Calculated ionisation energy, electron affinity and band gap for films with (010) faces

This entry records ionisation energy, electron affinity and band gap for 12 films with (010) faces. None of the values are measured: each comes from an r2SCAN calculation in VASP.

| crystal | crystal structure | film | ionisation energy (eV) | electron affinity (eV) | band gap (eV) |
|---|---|---|---|---|---|
| CaH2(010) | Pnma | 5.3 Å | 4.74 | 0.85 | 3.9 |
| CaCd2C3N6(010) | C2/m | 16.0 Å | 5.40 | 2.53 | 2.9 |
| HfGeN2O(010) | Cc | 12.3 Å | 4.99 | 2.66 | 2.3 |
| AlGa4InN6(010) | Cm | 14.7 Å | 6.21 | 4.11 | 2.1 |
| Cd2Hg3Te3Se2(010) | Cm | 4.6 Å | 5.50 | 3.72 | 1.8 |
| SiGe5(010) | Imm2 | 6.1 Å, H-capped | 4.82 | 3.17 | 1.7 |
| Al2InBi2As(010) | Cm | 4.5 Å | 4.99 | 3.47 | 1.5 |
| YSc2In2N5(010) | Imm2 | 9.2 Å | 4.02 | 2.62 | 1.4 |
| Al3As2P(010) | Imm2 | 17.9 Å | 5.71 | 4.37 | 1.3 |
| AlIn2Sb2As(010) | Imm2 | 19.8 Å | 4.78 | 4.10 | 0.7 |
| In3Sb2As(010) | Imm2 | 6.8 Å | 4.97 | 4.40 | 0.6 |
| ZnCd2Hg3Te3S3(010) | Cm | 19.5 Å | 5.43 | 4.99 | 0.4 |

Where the electron affinity is larger, the band gap is mostly smaller, though not in every case. AlGa4InN6(010) goes against this: its electron affinity is larger than that of YSc2In2N5(010) (4.11 eV against 2.62 eV), yet its band gap is larger (2.1 eV against 1.4 eV). Mean band gap: 1.0 eV for the 4 crystals that contain arsenic, 2.1 eV for all the others.